**Mean nearest-neighbour distance and density in a set of crystals that contain scandium**

The mean nearest-neighbour distance and density shown for the following 11 crystals that contain scandium were obtained by calculation, with SevenNet-l3i5 as the method and SevenNet as the code. Unlike the other columns, the mean atomic mass is taken from the formula, not calculated.

| crystal | structure | mean nearest-neighbour distance (Å) | mean atomic mass (u) | density (g/cm³) |
|---|---|---|---|---|
| ScRh3B | Pm-3m | 2.24 | 72.9 | 8.582 |
| YSc2In2N5 | C2/m | 2.29 | 47.8 | 6.192 |
| BaSc2SnO6 | R32 | 2.07 | 44.2 | 5.244 |
| ScAu2BiO4 | P-3m1 | 2.11 | 89.0 | 9.015 |
| ScAl | CsCl type | 2.93 | 36.0 | 3.093 |
| ScInN2 | P-6m2 | 2.17 | 46.9 | 5.440 |
| ScFe5 | P6/mmm | 2.48 | 54.0 | 6.749 |
| Sc4AlGa3O12 | R3 | 1.99 | 30.4 | 4.657 |
| Sc2Fe17C3 | R-3m | 2.03 | 48.9 | 6.956 |
| Sc2AlIn3N6 | Fmmm | 2.20 | 45.4 | 6.332 |
| Sc2Se3 | Pnma | 2.76 | 65.4 | 5.075 |

At 9.015 g/cm³, the density of ScAu2BiO4 is the highest in the set. At the other end is ScAl, with 3.093 g/cm³. Crystals with a higher mean atomic mass tend to have a higher density as well. One exception is Sc2Se3. Its mean atomic mass of 65.4 u is higher than the 45.4 u of Sc2AlIn3N6, but its density, 5.075 g/cm³, is lower than that of Sc2AlIn3N6, 6.332 g/cm³. Density is mean atomic mass divided by volume per atom. For Sc2Se3, the volume per atom is 21.39 Å³ against 11.92 Å³ for Sc2AlIn3N6, and this difference is large enough to make Sc2Se3 less dense despite its heavier atoms. Of the crystals listed, 3 contain aluminium. Their mean density is 4.694 g/cm³, compared with 6.657 g/cm³ for the others.